# Computed volume per atom and density of states near the Fermi level of selected crystals of space group P-6m2

For 12 crystals of space group P-6m2, the volume per atom and density of states near the Fermi level given below were obtained from PBEsol calculations performed in VASP 6.6.1.

```
crystal	volume per atom (Å³)	DOS within 0.2 eV of the Fermi level (states/eV per atom)
Pt2SeS	17.3	0.6
Al7Cu	15.6	0.4
Zn4CuAs3	17.6	0.3
Ta2CrCN2	10.0	0.5
Na2SnPbO4	15.9	0.1
Zr4AlCd	20.7	0.9
Al3InC3	13.5	0.3
NbAlMoC	13.7	0.4
Ta4RuN5	10.6	0.4
AlNi4Si	10.9	0.5
InCuPd2	17.4	0.2
V3N	11.1	1.1
```

The smallest volume per atom in the table is that of Ta2CrCN2 (10.0 Å³), and the largest volume per atom is that of Zr4AlCd (20.7 Å³). Within the present data, the density of states near the Fermi level gives no clear indication of the volume per atom. A mean volume per atom of 10.6 Å³ is found for the 3 crystals that contain nitrogen, against 15.8 Å³ for the rest.